The table below covers 13 crystals of space group P2. Its columns give the band gaps. None of these values was measured. They come from HSE06 calculations in VASP 6.6.1. We did not relax the structures with the same method. That step was done with PBEsol. Mean atomic mass comes straight from the chemical formula, not from the calculations.

| crystal | mean atomic mass (u) | band gap (eV) |
|---|---|---|
| ZrHfGe2O8 | 45.2 | 5.367 |
| Sc5AlIn2N8 | 37.1 | 2.521 |
| LaLuTaNbO8 | 59.6 | 5.028 |
| ZrSiPbO6 | 46.9 | 3.833 |
| ZrSiO4 | 30.6 | 6.304 |
| LaYTa2O8 | 59.8 | 5.527 |
| NaInW2O8 | 52.8 | 4.455 |
| ZrHfSiO6 | 43.8 | 6.263 |
| YScNb2O8 | 37.3 | 4.891 |
| La2TaNbO8 | 56.6 | 5.006 |
| TiSiO4 | 23.3 | 5.776 |
| HfSiO4 | 45.1 | 6.366 |
| HfTi3O8 | 37.5 | 4.321 |

HfSiO4 has the largest band gap in the table, at 6.366 eV. Sc5AlIn2N8 has the smallest band gap, at 2.521 eV. Sort the crystals by the band gap, and the mean atomic mass shows no clear pattern. Among the crystals that contain silicon, 5 in all, the mean band gap is 5.708 eV. Among the others it is 4.639 eV.